## Crystals of space group P6_3/mmc: lattice parameter a and density

The table holds calculated lattice parameter a and density for 7 crystals of space group P6_3/mmc. The method was LDA, and the program was the unnamed code.

| crystal | a (Å) | density (g/cm³) |
|---|---|---|
| Mn3Sn | 5.32 | 9.2 |
| Mn3Ir | 5.07 | 13.4 |
| Mn3Ga | 4.99 | 8.9 |
| MnNiSn | 4.24 | 9.4 |
| MnGaNi | 4.01 | 8.8 |
| MnNiGe | 3.96 | 9.0 |
| MnNiSi | 3.86 | 7.4 |

Mn3Sn has the largest lattice parameter a in the table, 5.32 Å. The smallest lattice parameter a belongs to MnNiSi, with 3.86 Å. Sort the crystals by density. The lattice parameter a then mostly grows as well. So a higher density tends to mean a larger lattice parameter a. Mn3Ir has a higher density than Mn3Sn (13.4 g/cm³ against 9.2 g/cm³). Yet its lattice parameter a is smaller: 5.07 Å against 5.32 Å.